Volume per atom, minimum direct gap and formation energy of crystals of three elements

For this report, 12 crystals of three elements were studied. Their volume per atom, minimum direct gap and formation energy, as calculated with rSCAN in VASP, are shown in the table. Unlike the other columns, the mean atomic mass was not calculated in the runs but simply worked out from the formula.

```
crystal               volume per atom (Å³)  minimum direct gap (eV)  mean atomic mass (u)  formation energy (eV/atom)
Tl3AsSe3 (R3m)                      30.145                      1.0                   132                     -0.3790
RbBiS2 (R-3m)                       28.804                      2.1                    90                     -0.8971
Al2SbAs (P-4m2)                     26.063                      1.0                    63                     -0.4198
Tl2CO3 (P6_3/mcm)                   16.570                      1.4                    78                     -1.1856
RbTaN2 (R-3m)                       14.569                      2.1                    74                     -0.9321
NaClO3 (P2_1/m)                     13.402                      5.7                    21                     -0.7591
BaTiO3 (Amm2)                       13.076                      3.0                    47                     -3.4225
VCoSi (half-Heusler)                12.953                      1.3                    46                     -0.5467
BAsO4 (I-4)                         11.441                      5.9                    25                     -1.8642
HfNF (half-Heusler)                 11.133                      4.7                    70                     -2.7316
LiBF4 (P-43m)                        9.433                     10.4                    16                     -3.1391
ScB3N4 (P-43m)                       7.785                      4.0                    17                     -0.7747
```

Of the crystals in the table, Tl3AsSe3 has the highest formation energy, at -0.3790 eV/atom, and BaTiO3 has the lowest formation energy, at -3.4225 eV/atom. In most cases, a crystal with a higher formation energy has a smaller minimum direct gap. NaClO3 and Tl2CO3 go against this tendency. NaClO3 has the higher formation energy of the two (-0.7591 eV/atom against -1.1856 eV/atom), but its minimum direct gap (5.7 eV) is larger than that of Tl2CO3 (1.4 eV).